**On the band gap and mean nearest-neighbour distance of crystals that contain potassium**

For 12 crystals that contain potassium, the table gives the band gap and mean nearest-neighbour distance. The values come from calculations with PBEsol, carried out in VASP.

```
crystal           structure  band gap (eV)  mean nearest-neighbour distance (Å)
K2PO3F                 Pnma            4.6                               1.8633
K5Br2Cl3               Immm            4.5                               3.1438
K4Br3Cl               Pm-3m            4.5                               3.2437
CsKBr2               P4/mmm            4.1                               3.4738
K4SiSnO6             P2_1/m            2.7                               2.0873
K2HgO2               I4/mmm            2.2                               2.2393
KNa2SbS4              I-42m            1.9                               2.5971
K2SnPbO4              P-6m2            1.1                               2.2103
KLiMnS2               I-4m2            0.3                               2.6050
KLaNbRuO6             F-43m            0.0                               2.1313
KPdF3      cubic perovskite            0.0                               2.2862
KTaSe3     cubic perovskite            0.0                               2.7335
```

The mean nearest-neighbour distance does not follow the band gap in any evident way. The mean nearest-neighbour distance ranges from 1.8633 Å for K2PO3F to 3.4738 Å for CsKBr2.